**Point defects in crystals that contain titanium: calculated maximum shift of a host atom and defect formation energy**

The table below lists the maximum shift of a host atom and defect formation energy of 10 point defects in crystals that contain titanium, all of which were calculated with SevenNet-0 in SevenNet.

\begin{tabular}{lrrrr}
\hline
crystal & crystal structure & defect & max. shift of a host atom (Å) & defect formation energy (eV) \\
\hline
Ti2Pb4Sb2O13 & Imm2 & Sb vacancy, cell of 41 atoms & 0.763 & 8.955 \\
Ti3Se2O4 & C2 & O vacancy (site 2 of 3), cell of 26 atoms & 0.464 & 6.244 \\
HfTiGa4 & I-4m2 & Ga-on-Ti antisite, cell of 24 atoms & 0.215 & 1.388 \\
SrTiO3 & I4/mcm & Ti vacancy, cell of 39 atoms & 0.165 & 14.165 \\
TiSi & Pnma & Ti vacancy, cell of 31 atoms & 0.132 & 1.021 \\
HfTiN2 & Cmmm & Hf vacancy (site 2 of 2), cell of 23 atoms & 0.130 & 3.675 \\
TiW & CsCl type & W vacancy, cell of 31 atoms & 0.126 & 2.594 \\
TiTaAl2 & Amm2 & Ta vacancy (site 3 of 3), cell of 23 atoms & 0.097 & 1.673 \\
ZrTiN2 & R-3m & Zr-on-Ti antisite, cell of 28 atoms & 0.051 & 0.174 \\
Hf4TiC2N3 & R3m & Ti-on-Hf antisite (site 3 of 4), cell of 30 atoms & 0.041 & 0.230 \\
\hline
\end{tabular}

The table suggests that a higher defect formation energy goes, more often than not, with a larger maximum shift of a host atom. Against this trend, the Hf vacancy in HfTiN2 combines a higher defect formation energy than the Ga-on-Ti antisite in HfTiGa4 (3.675 eV versus 1.388 eV) with a maximum shift of a host atom that is smaller (0.130 Å versus 0.215 Å). The Ti vacancy in SrTiO3 and the O vacancy in Ti3Se2O4 form a further exception: the Ti vacancy in SrTiO3 has the higher defect formation energy of the two (14.165 eV against 6.244 eV), yet its maximum shift of a host atom of 0.165 Å is smaller than the 0.464 Å of the O vacancy in Ti3Se2O4. Defect energies are reported for neutral defects, with atoms exchanged against the pure elements.